**Table of mean nearest-neighbour distance and band gap for crystals of space group P6_322 that contain oxygen**

The table below lists the mean nearest-neighbour distance and band gap of 9 crystals of space group P6_322 that contain oxygen, calculated with PBEsol in VASP.

```
crystal  mean nearest-neighbour distance (Å)  band gap (eV)
Zr3O                                    2.25           0.00
Hf3O                                    2.22           0.00
LiTaO3                                  2.01           3.20
BaFe2O4                                 1.96           1.57
SnO2                                    1.93           2.03
Ni3O                                    1.93           0.00
GeO2                                    1.74           3.29
SiO2                                    1.61           5.51
CO2                                     1.38           5.53
```

Crystals with a larger mean nearest-neighbour distance tend to have a smaller band gap. One exception is LiTaO3, whose mean nearest-neighbour distance of 2.01 Å is larger than the 1.93 Å of Ni3O, whilst its band gap, 3.20 eV, is larger than 0.00 eV. Of all crystals in the table, Zr3O has the largest mean nearest-neighbour distance (2.25 Å), and CO2 has the smallest mean nearest-neighbour distance (1.38 Å).